# Crystals of space group Pmc2_1 that contain selenium: mean nearest-neighbour distance and band gap

For 9 crystals of space group Pmc2_1 that contain selenium, I give the mean nearest-neighbour distance and band gap below. These are calculated values, obtained with PBEsol as implemented in GPAW.

```json
[
  {"crystal": "ZnCdSe2", "mean nearest-neighbour distance (Å)": 2.4869, "band gap (eV)": 0.789},
  {"crystal": "Ge2SeS", "mean nearest-neighbour distance (Å)": 2.4916, "band gap (eV)": 0.473},
  {"crystal": "Zn2SeS", "mean nearest-neighbour distance (Å)": 2.3502, "band gap (eV)": 1.639},
  {"crystal": "Hg2TeSe", "mean nearest-neighbour distance (Å)": 2.7060, "band gap (eV)": 0.000},
  {"crystal": "MnNiSeS", "mean nearest-neighbour distance (Å)": 2.2109, "band gap (eV)": 0.000},
  {"crystal": "Ti2SeS", "mean nearest-neighbour distance (Å)": 2.4484, "band gap (eV)": 0.000},
  {"crystal": "MgCdSe2", "mean nearest-neighbour distance (Å)": 2.5842, "band gap (eV)": 1.511},
  {"crystal": "Zn2TeSe", "mean nearest-neighbour distance (Å)": 2.4889, "band gap (eV)": 1.066},
  {"crystal": "Fe2SeS", "mean nearest-neighbour distance (Å)": 2.1853, "band gap (eV)": 0.000}
]
```

Across this table, knowing the band gap says little about the mean nearest-neighbour distance. Of all entries, Hg2TeSe shows the largest mean nearest-neighbour distance, 2.7060 Å. At the other end is Fe2SeS, with 2.1853 Å.